### Calculated lattice parameter a and density for crystals of space group P-4m2 that contain antimony

The table below lists the lattice parameter a and density of 7 crystals of space group P-4m2 that contain antimony, all calculated with r2SCAN+D3(BJ) in VASP.

| crystal | a (Å) | density (g/cm³) |
|---|---|---|
| Al3GaSb2P2 | 4.1009 | 3.917 |
| Al2SbAs | 4.1742 | 4.046 |
| InAlSb2 | 4.4758 | 5.041 |
| AlGa3Sb4 | 4.3309 | 5.246 |
| Ga2SbAs | 4.1563 | 5.500 |
| In2SbAs | 4.4599 | 5.647 |
| InBSb2 | 4.0735 | 5.989 |

Of the crystals in the table, InAlSb2 has the largest lattice parameter a, 4.4758 Å, and InBSb2 has the smallest, 4.0735 Å. The density does not follow the lattice parameter a in any recognisable way in this set.